### Crystals of space group R-3c: calculated density and minimum direct gap

Using SIESTA 5.4.2 with LDA, we calculated the density and minimum direct gap of 10 crystals of space group R-3c, and the results are collected in the table.

```
crystal,density (g/cm³),minimum direct gap (eV)
Sc2O3,4.08,4.3
AlInO3,6.50,2.2
CdGeO3,7.58,1.1
Cr2O3,5.67,1.0
GaCl3,3.68,1.6
LiTaO3,7.61,3.3
GaBr3,5.27,0.6
YAlO3,5.56,5.1
ZnGeO3,5.90,1.4
Y2O3,5.37,4.5
```

Comparing density with minimum direct gap across the entries reveals no clear pattern. Among all entries, LiTaO3 shows the highest density (7.61 g/cm³) and GaCl3 the lowest (3.68 g/cm³). CdGeO3 and LiTaO3 have nearly the same density (7.58 g/cm³ and 7.61 g/cm³) but clearly different minimum direct gap: 1.1 eV against 3.3 eV. With LDA, volumes tend to come out slightly too small and densities slightly too high.